We calculate the volume per atom, minimum optical phonon frequency and density of 12 crystals that contain indium. We use vdW-DF-cx and run the calculations in SIESTA. The table below shows the results.

```
crystal	volume per atom (Å³)	min. optical phonon at Γ (cm⁻¹)	density (g/cm³)
Sc5InN6 (P4/mmm)	11.6	-105.7	5.063
ScInN2 (R-3m)	12.1	138.6	6.440
LuInCu2 (Heusler)	16.9	123.0	10.236
InBrO (Pmmn)	22.1	46.8	5.282
In2O (Pn-3m)	22.5	-87.8	6.045
InS (C2/m)	22.7	39.6	5.376
LuIn3 (Cu3Au type)	23.5	88.1	9.173
MgIn3 (Cu3Au type)	24.6	59.2	6.228
In2Si (antifluorite)	25.4	105.4	5.615
LaIn3 (Cu3Au type)	26.5	67.9	7.572
InSe (P6_3/mmc)	29.6	25.2	5.433
InAlSb2 (R3m)	32.6	36.7	4.909
```

Crystals with a higher minimum optical phonon frequency mostly have a higher density as well. An exception is InBrO against In2O. Its minimum optical phonon frequency is higher (46.8 cm⁻¹ against -87.8 cm⁻¹), yet its density is lower (5.282 g/cm³ against 6.045 g/cm³). The minimum optical phonon frequency ranges from -105.7 cm⁻¹ for Sc5InN6 to 138.6 cm⁻¹ for ScInN2.

Look for negative values in the phonon frequencies. Each one stands for an imaginary frequency, and any imaginary frequency tells us the structure is unstable in this form.